**Results for crystals that contain tellurium: elastic constant C44, elastic constant C13 and Debye temperature**

The table lists the elastic constant C44, elastic constant C13 and Debye temperature of 11 crystals that contain tellurium, calculated with PBEsol in the unnamed code.

```
crystal             C44 (GPa)  C13 (GPa)  elastic Debye temperature (K)
Mg2TeSe (P-6m2)            21       29.4                         280.33
La2SbTe3 (P4/nmm)          28       33.9                         227.88
Mg2Cd2TeSe3 (R3m)          12       32.1                         193.10
ThTeO (P4/nmm)             77       71.6                         300.60
La2BiTe (I4_1/amd)         15       11.8                         200.99
LiInTe2 (R-3m)             21       20.7                         206.42
Al4CdAs4Te (R3m)           25       36.5                         305.03
In2TeS2 (I4_1md)           12        8.8                         160.94
Zn5Hg2Te6S (R3m)           18       31.7                         191.72
Ni3Sn2Te2 (R-3m)           48       59.9                         256.50
GaInCdTe4 (I-4)            22       21.6                         173.31
```

Of the crystals in the table, Al4CdAs4Te has the highest Debye temperature, 305.03 K, and In2TeS2 the lowest Debye temperature, 160.94 K. As a tendency, the elastic constant C13 is higher in those crystals whose Debye temperature is higher. The tendency does not hold for LiInTe2 and Zn5Hg2Te6S. Although LiInTe2 has a higher Debye temperature (206.42 K, compared with 191.72 K), its elastic constant C13 is lower: 20.7 GPa against 31.7 GPa. Not all of the crystals considered here are known to be obtainable, since calculations of this kind cannot decide the question, and some exist only on paper.